Density of states near the Fermi level and defect formation energy across point defects in crystals that contain carbon

Let's start with the table. It has 13 point defects in crystals that contain carbon, and the density of states near the Fermi level and defect formation energy for each come from calculations with PBEsol in GPAW 26.7.0.

```
crystal,crystal structure,defect,DOS within 0.4 eV of the Fermi level (states/eV per atom),defect formation energy (eV)
Si3Ge2C,I-4m2,"Si vacancy (next to 2 Ge and 2 Si), cell of 29 atoms",0.061,0.8
LiB2C4,Amm2,"B-on-Li antisite, cell of 28 atoms",0.116,1.7
Si4C,R3m,"Si vacancy (site 8 of 8), cell of 29 atoms",0.219,0.9
HfTaC2,R-3m,"Hf-on-Ta antisite, cell of 28 atoms",0.253,-0.5
Zr3NbC4,R-3m,"C interstitial, cell of 33 atoms",0.261,3.7
Ge7C,R3m,"Ge vacancy (site 1 of 3), −1.6% biaxial strain in the (111) plane, cell of 31 atoms",0.280,1.4
TaNbCN,Amm2,"Ta vacancy (site 1 of 3), cell of 23 atoms",0.355,2.9
Ba2Ag2CS,P-6m2,"Ba vacancy, cell of 23 atoms",0.365,1.7
Nb2CN,P-3m1,"C-on-N antisite, cell of 36 atoms",0.412,1.8
TaC,P6_3mc,"C vacancy (site 1 of 2), cell of 31 atoms",0.413,1.2
Zr2Hf2C3,R3m,"C vacancy (site 3 of 3), cell of 27 atoms",0.435,1.8
TaNbC2,P-6m2,"Ta vacancy, cell of 35 atoms",0.592,4.6
V2C,CdI2 type,"V vacancy, cell of 26 atoms",0.686,4.7
```

Among these crystals, the V vacancy in V2C has the highest defect formation energy, 4.7 eV, while the Hf-on-Ta antisite in HfTaC2 has the lowest, -0.5 eV. There's a tendency here. Where the defect formation energy is higher, the density of states near the Fermi level is usually higher as well. If you compare the C interstitial in Zr3NbC4 with the C vacancy in TaC, it goes against the trend. The C interstitial in Zr3NbC4 has the higher defect formation energy (3.7 eV against 1.2 eV), and still its density of states near the Fermi level (0.261 states/eV per atom) is lower than that of the C vacancy in TaC (0.413 states/eV per atom). The 4 crystals that contain niobium have a mean defect formation energy of 3.2 eV, and the rest have one of 1.5 eV.

So the defects are taken as neutral, and each energy refers to atoms being exchanged with the pure elements.